## Calculated surface energy and mean nearest-neighbour distance of films that contain gold

We report the surface energy and mean nearest-neighbour distance of 11 films that contain gold. Every value results from a calculation with LDA in VASP 6.6.1.

| crystal | crystal structure | film | surface energy (J/m²) | mean nearest-neighbour distance (Å) |
|---|---|---|---|---|
| Au4S3O3(100) | C2 | 8.6 Å | 1.243 | 2.0721 |
| Ag3AuS2(0001) | R32 | 8.2 Å | 0.906 | 2.3234 |
| InCoCuAu(110) | F-43m | 4.3 Å | 1.345 | 2.5374 |
| CuAuSn2(010) | Pnnm | 10.8 Å | 0.854 | 2.6198 |
| LiAuSn2(10-10) | P-3m1 | 7.4 Å | 0.719 | 2.6673 |
| AuPd(11-20) | R-3m | 9.8 Å | 1.821 | 2.7172 |
| TiAu4(110) | I4/m | 9.1 Å | 1.668 | 2.7331 |
| AgAuSn2(10-10) | P-3m1 | 7.4 Å | 0.847 | 2.7334 |
| CsSc3Au2Te6(110) | C2/m | 4.0 Å | 0.483 | 2.7827 |
| AuSn2(111) | fluorite | 7.7 Å | 0.515 | 2.8246 |
| Zr2Au(001) | I4/mmm | 17.1 Å | 2.451 | 2.9155 |

We find no clear trend linking the mean nearest-neighbour distance to the surface energy across these crystals.